This table covers 6 crystals of space group P4/mmm. Their Poisson's ratio and elastic constant C13 were obtained from calculations with PBEsol in the unnamed code.

```
crystal    Poisson's ratio  C13 (GPa)
Ti2AlMo               0.31       99.7
Ta2CuW                0.36      163.7
HfZn2Ga               0.24       73.8
NiCu2Pt               0.35      185.3
Ba2HfTiO6             0.24       95.1
LaCd2Ru2B             0.30       91.4
```

On the whole, the elastic constant C13 increases with the Poisson's ratio, though the trend admits exceptions. Ta2CuW has a higher Poisson's ratio than NiCu2Pt (0.36 against 0.35), yet its elastic constant C13 is lower, at 163.7 GPa against 185.3 GPa.